### Results for crystals of two elements: volume per atom and density

This table lists the volume per atom and density of 10 crystals of two elements, as calculated with PBE in VASP.

```
crystal     structure  volume per atom (Å³)  density (g/cm³)
Al3Ru4           R-3m                  13.7              8.4
SrCr        CsCl type                  32.7              3.5
Na7Bi           Fm-3m                  32.8              2.3
ScCd2          rutile                  33.0              4.5
Mn2Zn    antifluorite                  16.8              5.8
RbW2           P6/mmm                  31.9              7.9
Al2Ru3          P-3m1                  15.0              7.9
Mg5Te          P6/mmm                  26.7              2.6
Sc4As3          I-43d                  19.6              4.9
AsSe4           I-43m                  26.5              4.9
```

In most cases, the crystals whose density is higher have a smaller volume per atom. Against the tendency, RbW2 has a higher density than Sc4As3 (7.9 g/cm³ against 4.9 g/cm³) and still a volume per atom that is larger, 31.9 Å³ against 19.6 Å³. RbW2 takes up more room per atom than Sc4As3, yet it is denser. The reason is the mean atomic mass, 151.05 u for RbW2 against 57.80 u for Sc4As3, since density equals mean atomic mass over volume per atom. Of all entries, Al3Ru4 has the highest density, at 8.4 g/cm³, and Na7Bi the lowest, at 2.3 g/cm³.